The table below lists elastic constant C11, elastic constant C12 and effective hole mass for 19 crystals of three elements, all calculated with LDA in CP2K 2026.2.

```
crystal	structure	C11 (GPa)	C12 (GPa)	hole mass (mₑ)
B2PN	P-6m2	484	223.1	0.1
AlBN2	P3m1	468	154.4	0.9
ScAlO3	R3c	404	188.4	1.1
AlGa2N3	I-4m2	390	56.4	0.5
GaAlN2	R3m	328	95.6	0.5
TiNiSi	half-Heusler	314	122.3	1.2
GaAlP2	P3m1	165	58.4	0.3
MoTeSe	P6_3mc	163	39.9	1.0
Al5As2P3	I-4m2	155	32.8	0.3
SiSnS4	P-4m2	149	0.7	1.1
Mo4Te7Se	P3m1	143	37.3	1.2
TiAsCl	P3m1	117	28.5	1.6
Ga2CdS4	spinel	103	78.9	0.7
GaInS2	P-6m2	100	30.3	0.3
ScSbSe3	R3m	99	29.5	0.6
MgHgS2	R3m	93	52.7	0.2
Ga2PBr	R3m	83	27.6	0.5
CsKS	half-Heusler	34	14.9	2.1
KTlBr2	P-3m1	26	18.5	0.8
```

The elastic constant C12 and the elastic constant C11 tend to go up together: where the elastic constant C12 is higher, the elastic constant C11 is mostly higher as well. The tendency does not hold for MgHgS2 compared with SiSnS4. Although the elastic constant C12 of MgHgS2 is higher, at 52.7 GPa against 0.7 GPa, its elastic constant C11 of 93 GPa is lower than the 149 GPa of SiSnS4.

Likewise, when we compare Ga2CdS4 with MoTeSe, we see a higher elastic constant C12 for Ga2CdS4 (78.9 GPa vs. 39.9 GPa) together with a lower elastic constant C11 (103 GPa vs. 163 GPa). At one end of the elastic constant C11 range we find B2PN with 484 GPa, and at the other end KTlBr2 with 26 GPa.